The table below lists the formation energy and band gap of 13 crystals of space group P-1. All values were calculated with PBE in VASP 6.6.1.

| crystal | formation energy (eV/atom) | band gap (eV) |
|---|---|---|
| LuGaAg2O4 | −1.76 | 1.15 |
| Na4Zn2GeSnO8 | −1.61 | 1.65 |
| ZrSiGe2O8 | −2.21 | 2.07 |
| HfSiGe2O8 | −2.26 | 2.12 |
| Bi3SbO7 | −1.34 | 2.19 |
| K4SnO4 | −1.53 | 2.34 |
| Zr2HfTiO8 | −3.34 | 2.44 |
| Li2BiPF12 | −2.44 | 2.54 |
| Na4Ta3SbO12 | −2.40 | 2.68 |
| Li2BiAsF12 | −2.27 | 2.78 |
| Li2BiSbF12 | −2.36 | 2.89 |
| Rb3Ag2AuC6N6 | −0.10 | 3.26 |
| CaAs2H4O8 | −1.45 | 3.77 |

No clear trend connects the formation energy with the band gap here. The formation energy ranges from −3.34 eV/atom for Zr2HfTiO8 to −0.10 eV/atom for Rb3Ag2AuC6N6. Band gaps calculated with PBE are usually smaller than measured ones.